# Calculated band gap and effective hole mass of crystals that contain boron

For 13 crystals that contain boron, the band gap and effective hole mass were calculated with PBE in ABINIT and are given below. The structures used here come from an earlier relaxation with PBEsol. Measured band gaps are usually larger than those from PBE.

\begin{tabular}{lrr}
\hline
crystal & band gap (eV) & hole mass (mₑ) \\
\hline
GaBP2 (P-4m2) & 0.347 & 0.243 \\
GaB3P4 (P-43m) & 0.377 & 0.245 \\
BP (zinc blende) & 1.231 & 0.277 \\
B3P2N (Imm2) & 0.667 & 0.289 \\
Ga3BP4 (P-43m) & 1.169 & 0.317 \\
B4PN3 (Cm) & 1.286 & 0.349 \\
B4P3N (Cm) & 0.381 & 0.361 \\
BP (wurtzite) & 0.999 & 0.365 \\
InBN2 (P3m1) & 0.868 & 0.398 \\
B2PN (Cm) & 1.167 & 0.490 \\
BN (zinc blende) & 4.537 & 0.525 \\
AlGaBN3 (P3m1) & 2.900 & 0.575 \\
BN (wurtzite) & 5.170 & 0.698 \\
\hline
\end{tabular}

Crystals with a larger band gap tend to have a larger effective hole mass as well. BP (zinc blende) and B4P3N do not follow this: BP (zinc blende) has the larger band gap (1.231 eV against 0.381 eV), but its effective hole mass is smaller (0.277 mₑ against 0.361 mₑ). The effective hole mass ranges from 0.243 mₑ for GaBP2 to 0.698 mₑ for BN (wurtzite). Crystals that contain phosphorus, 9 in total, average 0.326 mₑ in effective hole mass. The remaining crystals average 0.549 mₑ.